## Computed outward shift of the neighbours, maximum shift of a host atom and density of states near the Fermi level for point defects in crystals that contain carbon

We calculated the outward shift of the neighbours, maximum shift of a host atom and density of states near the Fermi level of 20 point defects in crystals that contain carbon with PBEsol in VASP and list the results below.

| crystal | crystal structure | defect | mean outward shift of neighbours (Å) | max. shift of a host atom (Å) | DOS within 0.4 eV of the Fermi level (states/eV per atom) |
|---|---|---|---|---|---|
| ZrWC | P3m1 | W vacancy, cell of 26 atoms | 0.063 | 0.1 | 0.596 |
| KAgMo2C2 | P-6m2 | Ag-on-C antisite, cell of 24 atoms | 0.395 | 0.4 | 0.550 |
| GaMo2C | P6_3/mmc | Mo vacancy, cell of 31 atoms | -0.100 | 0.1 | 0.533 |
| Ti2GeC | P6_3/mmc | Ge vacancy, cell of 31 atoms | -0.006 | 0.1 | 0.475 |
| Ta3SiC4 | P-43m | Si vacancy, cell of 31 atoms | 0.304 | 0.3 | 0.471 |
| BaPd2TeC | P4mm | Te vacancy, cell of 29 atoms | -0.028 | 0.3 | 0.452 |
| WMoC | P3m1 | W vacancy, cell of 26 atoms | -0.058 | 0.1 | 0.448 |
| TiNbAlC | P-3m1 | Nb vacancy, cell of 31 atoms | 0.005 | 0.1 | 0.426 |
| Ti2NbCN2 | P3m1 | C vacancy, cell of 23 atoms | 0.059 | 0.1 | 0.425 |
| Nb2CN | Pmmn | C-on-N antisite, cell of 32 atoms | -0.055 | 0.1 | 0.391 |
| Hf2Ti6CN7 | I4/mmm | N vacancy (site 1 of 3), cell of 31 atoms | 0.072 | 0.1 | 0.382 |
| Zr3CN2 | P-3m1 | N vacancy, cell of 23 atoms | 0.056 | 0.1 | 0.302 |
| WSiC2 | P3m1 | C-on-W antisite (site 2 of 2), cell of 32 atoms | -0.428 | 0.6 | 0.300 |
| Zr4Hf2CN5 | P3m1 | C-on-N antisite (site 2 of 5), cell of 36 atoms | -0.010 | 0.0 | 0.277 |
| ZrHf2CN2 | P-3m1 | N vacancy, cell of 23 atoms | 0.049 | 0.1 | 0.273 |
| MgZrInC | P-6m2 | In-on-Mg antisite, cell of 32 atoms | 0.024 | 0.1 | 0.273 |
| Ta2NbC3 | I4/mmm | Nb vacancy, cell of 29 atoms | 0.023 | 0.1 | 0.270 |
| Si2GeSnC2 | Cm | C vacancy (next to 3 Si and 1 Sn), cell of 35 atoms | -0.139 | 0.7 | 0.147 |
| MgBC | P-6m2 | B vacancy, cell of 35 atoms | 0.192 | 0.3 | 0.142 |
| Al8C3N4 | R-3m | N vacancy (site 2 of 2), cell of 44 atoms | 0.106 | 0.2 | 0.062 |

Across the table, the density of states near the Fermi level varies without evident dependence on the maximum shift of a host atom. At the top of the density of states near the Fermi level scale stands the W vacancy in ZrWC with 0.596 states/eV per atom, at the bottom the N vacancy in Al8C3N4 with 0.062 states/eV per atom.